### The mean nearest-neighbour distance, density and minimum optical phonon frequency of crystals that contain tin

Calculations with rigid-ion Morse, carried out in LAMMPS 22 Jul 2025, provide the mean nearest-neighbour distance, density and minimum optical phonon frequency of the 6 crystals that contain tin listed in the table below. It should be kept in mind that the mean atomic mass follows from the formula and is therefore not an outcome of the calculations.

| crystal | structure | mean atomic mass (u) | mean nearest-neighbour distance (Å) | density (g/cm³) | min. optical phonon at Γ (cm⁻¹) |
|---|---|---|---|---|---|
| Si3SnO8 | Immm | 28 | 1.836 | 4.951 | −207 |
| BaSrCaMgSn2O8 | P3m1 | 47 | 2.040 | 5.011 | −175 |
| Sc2Sn2O7 | Fd-3m | 40 | 2.058 | 5.448 | −134 |
| Si2GeSnO8 | Immm | 31 | 1.838 | 5.481 | −121 |
| SiSn3O8 | C2 | 43 | 1.883 | 5.737 | 73 |
| ZnSnO3 | R-3 | 46 | 2.013 | 6.869 | 129 |

Sorting the table by minimum optical phonon frequency or by density yields an identical order of the crystals. Of the crystals in the table, ZnSnO3 has the highest minimum optical phonon frequency (129 cm⁻¹) and Si3SnO8 the lowest (−207 cm⁻¹).

Where a frequency in this table is listed as negative, it represents an imaginary mode. Such a mode implies that the structure cannot be stable in its present form.